### Crystals that contain cadmium, formation energy, maximum zone-centre phonon frequency without LO shift and mean nearest-neighbour distance from calculation

Listed are 9 crystals that contain cadmium with their formation energy, maximum zone-centre phonon frequency without LO shift and mean nearest-neighbour distance, as calculated with PBEsol in the unnamed plane-wave code. The column for mean atomic mass reflects the formula alone, not the calculations.

```
crystal      structure  formation energy (eV/atom)  max. phonon at Γ, no LO shift (cm⁻¹)  mean nearest-neighbour distance (Å)  mean atomic mass (u)
CdPbTe2         Pmc2_1                      −0.245                                 151.6                                2.870                 143.7
CdAg         CsCl type                      −0.078                                 138.3                                2.864                 110.1
Mg2Cd3Te5          R3m                      −0.559                                 268.0                                2.799                 102.4
TaGaCd2Bi4        Pmm2                       0.466                                 180.6                                2.757                 163.9
Zn2CdHgSe4         R3m                      −0.500                                 222.2                                2.507                  95.0
Cd3Br4F2        I4/mmm                      −1.238                                 474.5                                2.411                  77.2
Li2CdCo6Si3       Cmmm                      −0.287                                 453.0                                2.374                  47.0
Zn4CdS5            R3m                      −0.775                                 343.1                                2.333                  53.4
MgCdH3F           Amm2                      −0.712                                1420.4                                1.930                  26.5
```

The highest formation energy, 0.466 eV/atom, belongs to TaGaCd2Bi4, the lowest, −1.238 eV/atom, to Cd3Br4F2. Crystals with a higher maximum zone-centre phonon frequency without LO shift generally have a lower formation energy. Although the maximum zone-centre phonon frequency without LO shift of Li2CdCo6Si3 is higher than that of Mg2Cd3Te5 (453.0 cm⁻¹ against 268.0 cm⁻¹), its formation energy is higher (−0.287 eV/atom against −0.559 eV/atom).